## Data set: minimum direct gaps of crystals that contain gallium

The data set covers 7 crystals that contain gallium. Their minimum direct gaps are computed values, from HSE06@PBE calculations run in GPAW. All structures were relaxed with PBE in an earlier step, and were not relaxed again for these calculations. Mean atomic masses are included for reference and are derived from the formulae, not from the calculations.

```
crystal           minimum direct gap (eV)  mean atomic mass (u)
Al3GaO6 (R3)                         6.34                    25
Y2GaInO6 (P-6m2)                     3.97                    46
Al4Ga4As3P5 (Cm)                     2.06                    48
LuGaIn2O6 (R3)                       3.66                    57
AlGa2TlP4 (Pm)                       1.37                    62
GaIn2P3 (I-4m2)                      1.34                    65
GaTlSe2 (I222)                       1.09                   108
```

Of the crystals listed, GaTlSe2 has the smallest minimum direct gap (1.09 eV) and Al3GaO6 the largest (6.34 eV). In most cases, the entries with a larger minimum direct gap are those with a lower mean atomic mass.

One counter-example is LuGaIn2O6, whose minimum direct gap of 3.66 eV is larger than the 2.06 eV of Al4Ga4As3P5. Even so, its mean atomic mass is higher, at 57 u compared with 48 u. Splitting the table, the 3 crystals that contain oxygen average 4.66 eV in minimum direct gap, and the remainder 1.47 eV.